The transverse speed of sound, Poisson's ratio and estimated Vickers hardness given here for 15 crystals that contain arsenic come from PET-OMat-S calculations in UPET 0.3.1.

| crystal | structure | transverse speed of sound (km/s) | Poisson's ratio | estimated Vickers hardness (GPa) |
|---|---|---|---|---|
| AlGa2As3 | P3m1 | 2.94 | 0.237 | 6 |
| GaAlAs2 | Pmn2_1 | 3.02 | 0.241 | 6 |
| Al2InB3SbAs5 | Cm | 3.15 | 0.241 | 7 |
| AlGa3SbAsP2 | Pm | 2.97 | 0.243 | 6 |
| Al3Ga2As4P | R3m | 3.21 | 0.246 | 6 |
| Ga5InAs3P3 | P31m | 2.85 | 0.247 | 6 |
| AlGa3InAs5 | R3m | 2.66 | 0.253 | 5 |
| Ga6Sb3AsP2 | P31m | 2.52 | 0.255 | 5 |
| Al5SbAs3P | R3m | 3.25 | 0.258 | 6 |
| Ga3In4AsP6 | Cm | 2.82 | 0.258 | 5 |
| Al4In2As5P | Cm | 2.91 | 0.264 | 5 |
| Al6Sb3AsP2 | Cm | 2.99 | 0.269 | 5 |
| In7As6P | R3m | 2.26 | 0.272 | 4 |
| Al2In2Sb3As | Fmm2 | 2.26 | 0.272 | 4 |
| GaIn5Sb5As | Cm | 1.91 | 0.284 | 3 |

Of these crystals, GaIn5Sb5As has the highest Poisson's ratio, at 0.284, and AlGa2As3 the lowest Poisson's ratio, at 0.237. Where the Poisson's ratio is higher, the estimated Vickers hardness is mostly lower. Against this, Al5SbAs3P has a higher Poisson's ratio than AlGa3InAs5 (0.258 against 0.253) but a higher estimated Vickers hardness (6 GPa against 5 GPa).